This entry covers 14 crystals of space group Cmmm that contain platinum. Their Young's modulus and bulk modulus come from MACE-MPA-0 calculations run in MACE.

```
crystal     Young's modulus (GPa)  bulk modulus (GPa)
CoPt3Si8                     86.2                 151
SrPd4Pt                     120.4                 104
Fe9PtSn2                    149.6                 147
SrPt3O6                     159.1                 166
PtRuO4                      164.8                 192
Al4CoPtIr2                  207.2                 219
Fe7Pt                       209.9                 200
Fe5Pt2Os                    211.9                 192
Ni2PdPt                     212.9                 202
MnNi2Pt                     222.0                 197
Fe2Ni9Pt                    242.4                 211
Fe2Ni3Pt3                   247.8                 216
Fe2Ni5Pt                    258.6                 215
Co2Ni5Pt                    272.2                 220
```

A higher bulk modulus tends to come with a higher Young's modulus in this table. Al4CoPtIr2 does not fit this tendency. Its bulk modulus is higher than that of MnNi2Pt (219 GPa against 197 GPa), yet its Young's modulus is lower (207.2 GPa against 222.0 GPa). The highest Young's modulus belongs to Co2Ni5Pt, and the lowest to CoPt3Si8.